The table below lists the density of states near the Fermi level, band gap and mean nearest-neighbour distance of 12 crystals that contain scandium, all of which I calculated with PBE in GPAW 26.7.0.

```
crystal            DOS within 0.2 eV of the Fermi level (states/eV per atom)  band gap (eV)  mean nearest-neighbour distance (Å)
ScHf2V (Pmm2)                                                           1.10            0.0                                2.990
Sc2C (CdI2 type)                                                        0.90            0.0                                2.277
ScV2N2Cl (P-6m2)                                                        0.75            0.0                                2.088
ScNi2Si2 (I4/mmm)                                                       0.70            0.0                                2.410
ScCo3B2 (P6/mmm)                                                        0.57            0.0                                2.179
KScNb2O6 (P4/mmm)                                                       0.50            0.0                                2.143
ScAl2Sb3 (P-6m2)                                                        0.47            0.0                                2.874
Li2ScTiRh4 (R-3m)                                                       0.46            0.0                                2.596
ScVSi4 (F222)                                                           0.44            0.0                                2.561
ScRuGe (P-62m)                                                          0.32            0.0                                2.610
ScAs (rock salt)                                                        0.14            0.0                                2.741
ScTaN2 (P6_3/mmc)                                                       0.02            0.0                                2.212
```

Between mean nearest-neighbour distance and density of states near the Fermi level there is no evident link in these data. ScCo3B2 and ScTaN2 have nearly the same mean nearest-neighbour distance, 2.179 Å and 2.212 Å, but clearly different densities of states near the Fermi level: 0.57 states/eV per atom and 0.02 states/eV per atom. Of the crystals listed, ScHf2V has the largest mean nearest-neighbour distance, 2.990 Å, and ScV2N2Cl the smallest, 2.088 Å.

As a rule, PBE underestimates band gaps compared with measurements.